## Computed defect formation energy, maximum shift of a host atom, maximum gap near the Fermi level and outward shift of the neighbours of zinc vacancies

I calculated the defect formation energy, maximum shift of a host atom, maximum gap near the Fermi level and outward shift of the neighbours of 11 zinc vacancies with r2SCAN, using VASP, and collected the results in the following table.

<table>
<tr><th>crystal</th><th>crystal structure</th><th>defect</th><th>defect formation energy (eV)</th><th>max. shift of a host atom (Å)</th><th>max. gap near the Fermi level (eV)</th><th>mean outward shift of neighbours (Å)</th></tr>
<tr><td>ZnTe</td><td>zinc blende</td><td>Zn vacancy, cell of 31 atoms</td><td>1.3</td><td>0.151</td><td>1.81</td><td>−0.151</td></tr>
<tr><td>Zn2SeS</td><td>R3m</td><td>Zn vacancy (next to 1 S and 3 Se), cell of 27 atoms</td><td>3.8</td><td>0.163</td><td>2.12</td><td>−0.128</td></tr>
<tr><td>Zn2TeSe</td><td>R3m</td><td>Zn vacancy (next to 3 Se and 1 Te), cell of 27 atoms</td><td>2.8</td><td>0.220</td><td>1.57</td><td>−0.046</td></tr>
<tr><td>SrZn2P2</td><td>P-3m1</td><td>Zn vacancy, cell of 29 atoms</td><td>2.7</td><td>0.148</td><td>1.03</td><td>0.038</td></tr>
<tr><td>ZnHgSeS</td><td>R3m</td><td>Zn vacancy, cell of 27 atoms</td><td>2.8</td><td>0.255</td><td>0.73</td><td>0.041</td></tr>
<tr><td>Mg2ZnO3</td><td>P2_1/m</td><td>Zn vacancy, cell of 23 atoms</td><td>5.8</td><td>0.127</td><td>4.03</td><td>0.095</td></tr>
<tr><td>ZnAl2O4</td><td>spinel</td><td>Zn vacancy, cell of 27 atoms</td><td>6.9</td><td>0.109</td><td>4.16</td><td>0.098</td></tr>
<tr><td>Zn2Sn3O8</td><td>P6_3mc</td><td>Zn vacancy (4-fold site), cell of 25 atoms</td><td>6.1</td><td>0.165</td><td>1.73</td><td>0.124</td></tr>
<tr><td>Mg3ZnO4</td><td>Pm-3m</td><td>Zn vacancy, cell of 31 atoms</td><td>4.3</td><td>0.135</td><td>3.75</td><td>0.135</td></tr>
<tr><td>MgZnO2</td><td>R-3m</td><td>Zn vacancy, cell of 27 atoms</td><td>5.5</td><td>0.139</td><td>3.61</td><td>0.136</td></tr>
<tr><td>ZnO</td><td>rock salt</td><td>Zn vacancy, cell of 31 atoms</td><td>4.4</td><td>0.150</td><td>1.55</td><td>0.150</td></tr>
</table>

- I found that a larger maximum shift of a host atom usually went together with a smaller maximum gap near the Fermi level.
- An exception to this was the Zn vacancy in Zn2SeS: its maximum shift of a host atom (0.163 Å) was larger than that of the Zn vacancy in SrZn2P2 (0.148 Å), but its maximum gap near the Fermi level (2.12 eV) was larger than that of the Zn vacancy in SrZn2P2 (1.03 eV).
- The 3 crystals that contain magnesium had a mean maximum gap near the Fermi level of 3.80 eV, while the mean for the remaining crystals was 1.84 eV.

All defects were treated as neutral. Their energies referred to atoms exchanged with the pure elements.